**Crystals that contain aluminium: formation energy and mean nearest-neighbour distance**

For 7 crystals that contain aluminium, the formation energy and mean nearest-neighbour distance were calculated with r2SCAN using the unnamed code, and the results are given below. The mean atomic mass was not a result of the calculations. It followed directly from the formula.

```
crystal	structure	formation energy (eV/atom)	mean atomic mass (u)	mean nearest-neighbour distance (Å)
YScAlInO6	R3	-3.17	37.2	1.993
Al5As2P3	I-4m2	-0.70	37.8	2.401
Al7As6P	R3	-0.65	47.8	2.429
NbMnAlCo	F-43m	-0.27	58.4	2.559
Al8NiAg7	Pm-3m	0.00	64.4	2.668
TiAl2Ir	I-4m2	-0.73	73.5	2.743
Ti2AlPt2P	R3m	-1.01	90.6	2.535
```

Crystals with a higher mean atomic mass mostly had a larger mean nearest-neighbour distance as well. Against this tendency, the mean nearest-neighbour distance of Ti2AlPt2P (2.535 Å) was smaller than that of Al8NiAg7 (2.668 Å), even though its mean atomic mass was higher (90.6 u against 64.4 u). Of all entries, the mean nearest-neighbour distance of TiAl2Ir was largest (2.743 Å), and that of YScAlInO6 was smallest (1.993 Å).

Whether each of these crystals can actually be made was not shown by the calculations. Some of them exist only on paper.